A table of films that contain hafnium with their density of states near the Fermi level and work function

The table covers 10 films that contain hafnium. Its columns give the density of states near the Fermi level and work function, computed with AM05 in SIESTA. Before these calculations, each crystal structure had been relaxed with PBEsol.

| crystal | crystal structure | film | DOS within 0.2 eV of the Fermi level (states/eV per atom) | work function (eV) |
|---|---|---|---|---|
| HfTaCrN3(010) | Imm2 | 8.7 Å | 0.287 | 2.77 |
| HfTiSi4(010) | Amm2 | 7.2 Å | 0.641 | 4.22 |
| HfTa4C5(100) | C2/m | 18.2 Å | 0.325 | 4.16 |
| HfTiN(100) | Pmn2_1 | 4.7 Å | 0.996 | 2.92 |
| Hf3C2N(010) | Immm | 9.1 Å | 0.151 | 3.04 |
| HfTiGe2(010) | Amm2 | 5.7 Å | 0.851 | 3.75 |
| HfTi2Nb3C6(100) | C2/m | 6.6 Å | 0.240 | 3.69 |
| HfTi2N3(10-10) | P-3m1 | 7.9 Å | 0.497 | 3.64 |
| HfAlPd(110) | half-Heusler | 10.9 Å | 1.147 | 3.58 |
| Zr3Hf2Ta5N5(100) | – | 8 Å, Hf at the surface | 0.802 | 3.47 |

There is no clear link between density of states near the Fermi level and work function in this table.